# Results for films with (0001) faces: mean nearest-neighbour distance, work function and maximum atomic spin moment

Calculations with PBEsol in Quantum ESPRESSO 7.5 provide the mean nearest-neighbour distance, work function and maximum atomic spin moment of 10 films with (0001) faces, which are set out in the table below.

```
crystal       crystal structure                     film  mean nearest-neighbour distance (Å)  work function (eV)  max. spin moment of an atom (μB)
Ni(0001)                    hcp                    4.0 Å                                2.407               5.176                             0.742
VSi2(0001)               P6_222                    6.3 Å                                2.470               4.247                             0.807
NiPt2(0001)           CdI2 type                    6.5 Å                                2.572               5.523                             1.040
Co(0001)                    hcp                    7.9 Å                                2.387               5.111                             1.796
Co2Rh3(0001)                  –  11 Å, Co at the surface                                2.539               4.846                             2.039
TiCoO3(0001)                R-3                   13.8 Å                                1.888               4.766                             2.397
FeRu(0001)                    –   8 Å, Fe at the surface                                2.537               4.584                             2.560
Mn3Sn(0001)            P6_3/mmc                    8.5 Å                                2.518               4.540                             2.653
Fe2O3(0001)                R-3c                    6.6 Å                                1.833               4.035                             2.990
CrSn2(0001)              P6_422                    7.4 Å                                2.827               4.192                             3.278
```

Broadly speaking, the work function falls as the maximum atomic spin moment rises in this set, so that crystals with a larger maximum atomic spin moment mostly show a smaller work function. An exception can be seen in Co2Rh3(0001) compared with VSi2(0001), since Co2Rh3(0001) has a larger maximum atomic spin moment (2.039 μB as opposed to 0.807 μB) but a larger work function (4.846 eV as opposed to 4.247 eV). The largest maximum atomic spin moment in the table is found for CrSn2(0001), namely 3.278 μB, and the smallest for Ni(0001), namely 0.742 μB.